# The minimum optical phonon frequency, elastic constant C12, maximum zone-centre phonon frequency without LO shift and elastic constant C13 of crystals of space group R32

The table below lists the minimum optical phonon frequency, elastic constant C12, maximum zone-centre phonon frequency without LO shift and elastic constant C13 of 13 crystals of space group R32, which I calculated with SevenNet-l3i5 in SevenNet.

| crystal | min. optical phonon at Γ (cm⁻¹) | C12 (GPa) | max. phonon at Γ, no LO shift (cm⁻¹) | C13 (GPa) |
|---|---|---|---|---|
| VW2N3 | 68.28 | 242 | 509 | 223 |
| VMo2N3 | 61.26 | 250 | 522 | 208 |
| VCr2N3 | 200.70 | 286 | 612 | 182 |
| Ta2WN3 | 66.01 | 232 | 523 | 158 |
| Hf3Mo3Sn2 | 85.50 | 112 | 212 | 119 |
| CuSnO3 | 70.00 | 163 | 572 | 113 |
| LaIn3B4O12 | −32.24 | 156 | 1236 | 95 |
| CdPbO3 | 77.29 | 110 | 536 | 78 |
| La3AlO6 | 82.85 | 114 | 583 | 71 |
| AlInS3 | 74.16 | 73 | 347 | 53 |
| Al3S2 | 48.55 | 99 | 342 | 22 |
| Li5Bi | 110.23 | 21 | 342 | 13 |
| RbZn2BO3F2 | 37.00 | 40 | 1228 | 10 |

On the whole, crystals with a higher elastic constant C13 also have a higher elastic constant C12, though the rule is not strict. Compare VW2N3 and VCr2N3. The elastic constant C13 is 223 GPa for VW2N3 and 182 GPa for VCr2N3, the elastic constant C12 242 GPa and 286 GPa. Here the crystal with the higher elastic constant C13 has the lower elastic constant C12, contrary to the trend.

Another exception I want to point out is Hf3Mo3Sn2 against LaIn3B4O12: Hf3Mo3Sn2 has the higher elastic constant C13 (119 GPa versus 95 GPa), but its elastic constant C12 of 112 GPa is lower than the 156 GPa of LaIn3B4O12. Going down the group in the series VCr2N3 182 GPa, VMo2N3 208 GPa, VW2N3 223 GPa, the elastic constant C13 rises at every step. In this table I list imaginary phonon frequencies as negative numbers. A negative entry therefore tells us that the structure is not stable in this form.